Screening crystals that contain phosphorus by minimum direct gaps

Here we give the minimum direct gaps for 9 crystals that contain phosphorus. These are calculated values, obtained with PBE in FLEUR MaX-R8.1. The atomic positions and cell shapes had already been relaxed with PBEsol, not with the method used for these calculations. Keep in mind that the mean atomic mass is taken from the formula and is not an output of the calculations.

| crystal | structure | minimum direct gap (eV) | mean atomic mass (u) |
|---|---|---|---|
| B6P | R-3m | 2.5 | 13.69 |
| ScNiP | half-Heusler | 1.4 | 44.87 |
| Ga3P2N | Cmc2_1 | 1.7 | 47.52 |
| Al2SbP | P-4m2 | 0.6 | 51.67 |
| Ga2InAsP2 | I-4m2 | 0.8 | 65.19 |
| GaIn2P3 | I-4m2 | 0.9 | 65.38 |
| BaCd2P2 | P-3m1 | 0.9 | 84.82 |
| Al4Bi2SbP | Pmm2 | 0.3 | 84.83 |
| BaIn2P2 | P6_3/mmc | 0.2 | 85.78 |

B6P has the largest minimum direct gap in the set, at 2.5 eV, while the smallest minimum direct gap belongs to BaIn2P2, at 0.2 eV. In this set, a higher mean atomic mass generally comes with a smaller minimum direct gap, although the relation is not strict. The rule does not hold for every pair. Although BaCd2P2 has the higher mean atomic mass (84.82 u, compared with 51.67 u for Al2SbP), its minimum direct gap of 0.9 eV is larger than the 0.6 eV of Al2SbP.